The volume per atom and density reported here for 13 crystals that contain aluminium are calculated values. I obtained them with SevenNet-l3i5, as implemented in SevenNet, and list them in the table. The mean atomic mass is given for reference and comes from the chemical formula, not from any calculation.

\begin{tabular}{lrrr}
\hline
crystal & volume per atom (Å³) & density (g/cm³) & mean atomic mass (u) \\
\hline
MgAl2C2 (P-3m1) & 11.576 & 2.93 & 20 \\
Al3Ga2CuO8 (Cm) & 11.095 & 4.40 & 29 \\
AlGa3O6 (R32) & 9.720 & 5.67 & 33 \\
Mg5Zn2Al (Amm2) & 19.524 & 2.97 & 35 \\
Al2CdSnO6 (P-6m2) & 12.674 & 4.99 & 38 \\
Al6Ni5Pd (C2/m) & 12.498 & 6.22 & 47 \\
AlGa2InS6 (R3) & 19.462 & 4.04 & 47 \\
AlInP2 (P4/mmm) & 18.730 & 4.52 & 51 \\
Al3NiRu2 (P-3m1) & 13.060 & 7.24 & 57 \\
Al4CuPt (I422) & 15.515 & 6.54 & 61 \\
AlGaIn2AsP3 (R3m) & 24.163 & 4.25 & 62 \\
V12AlSn3 (Fm-3) & 14.983 & 6.89 & 62 \\
AlGa2As3 (Imm2) & 23.813 & 4.55 & 65 \\
\hline
\end{tabular}

I observe a general tendency for the volume per atom to be larger in crystals whose mean atomic mass is higher, with some exceptions. I find a departure from this tendency in Al3NiRu2 and Mg5Zn2Al. The mean atomic mass is 57 u for Al3NiRu2 and 35 u for Mg5Zn2Al, so it is higher for Al3NiRu2, yet the volume per atom of Al3NiRu2, 13.060 Å³, is smaller than the 19.524 Å³ of Mg5Zn2Al. The comparison of V12AlSn3 with AlGa2InS6 runs against the tendency too: the mean atomic mass is higher for V12AlSn3 (62 u) than for AlGa2InS6 (47 u), but the volume per atom of V12AlSn3 (14.983 Å³) is smaller than the 19.462 Å³ I calculate for AlGa2InS6. The volume per atom ranges from 9.720 Å³ for AlGa3O6 to 24.163 Å³ for AlGaIn2AsP3.